Crystals of space group Fm-3m: density of states near the Fermi level and Fermi velocity

We calculated the density of states near the Fermi level and Fermi velocity of 13 crystals of space group Fm-3m with PBE in FLEUR, and the table summarizes the results. We took the structures as relaxed with PBEsol and did not relax them again. No calculation was needed for the mean atomic mass, since it follows from the formula.

```
crystal,mean atomic mass (u),DOS within 0.2 eV of the Fermi level (states/eV per atom),mean Fermi velocity (×10⁵ m/s)
Fe3Pd,68.5,1.0,2.5
CuHg3,166.3,0.3,10.4
Li3Hg,55.4,0.4,8.1
Ni3Sn,73.7,0.7,4.8
In3Sb,116.6,0.5,10.6
Ru3Si,82.8,1.3,2.4
Ti3Ga,53.3,1.2,2.1
LaMg3,53.0,0.5,5.8
Hg3Sb,180.9,0.5,7.9
Mn3Ga,58.6,1.2,1.5
Li3Pb,57.0,0.3,8.4
BaSr3,100.0,1.4,2.3
PdPt3,172.9,0.9,4.7
```

The Fermi velocity is highest for In3Sb (10.6 ×10⁵ m/s) and lowest for Mn3Ga (1.5 ×10⁵ m/s). Crystals with a higher density of states near the Fermi level mostly have a lower Fermi velocity, though this is a tendency and not a strict rule.

In3Sb and Li3Hg go against this trend. In3Sb has the higher density of states near the Fermi level of the two (0.5 states/eV per atom against 0.4 states/eV per atom), yet its Fermi velocity (10.6 ×10⁵ m/s) is higher than that of Li3Hg (8.1 ×10⁵ m/s). If we separate out the 3 crystals that contain mercury, their mean Fermi velocity comes to 8.8 ×10⁵ m/s, against 4.5 ×10⁵ m/s for the rest.